Below you will find 19 crystals that contain iodine. Their density and volume per atom were calculated with PET-OMat-S, and UPET 0.3.1 was the program used.

```
crystal,structure,density (g/cm³),volume per atom (Å³)
RbKSn2I6,P4/mmm,3.79,49.25
Cs2SnPbI5Cl,Pmmm,4.26,49.17
NaGeI3,R3m,3.33,47.58
CsSnI3,Pnma,4.44,47.31
TlGeI3,R3m,4.71,46.36
Cs2LiSbI5Br,Pm,4.00,46.01
Cs2PdI6,I4/mmm,4.69,44.61
CsMgI3,P6_3/mmc,4.09,43.65
Cs2MnCuI6,P-3m1,4.74,40.11
Li2HgI4,P-42m,4.45,38.52
MnTl2CoI6,P-3m1,5.62,37.91
ScSnSe2I,I-4m2,4.36,34.15
Ag2PtI3Br,Amm2,6.30,32.84
CaPI,Fmmm,3.55,30.84
AuPTeI,Pmc2_1,7.08,28.31
Cd4P6ICl,C2,4.58,24.12
Mg3CdI2N2,Cmm2,4.22,22.96
ZnCuIN,R3m,6.50,17.23
LiH2IO,Cmcm,3.23,15.60
```

Looking down the column, AuPTeI has the highest density in the table (7.08 g/cm³), while LiH2IO has the lowest (3.23 g/cm³). It is worth checking whether density and volume per atom are related. For these crystals, no clear link can be seen. A useful relation: density = 1.6605 × (mean atomic mass in u) / (volume per atom in Å³), with the density in g/cm³. Two crystals, Cs2SnPbI5Cl and Mg3CdI2N2, have nearly equal density (4.26 g/cm³, 4.22 g/cm³). Their volume per atom, on the other hand, is clearly different: 49.17 Å³ compared with 22.96 Å³.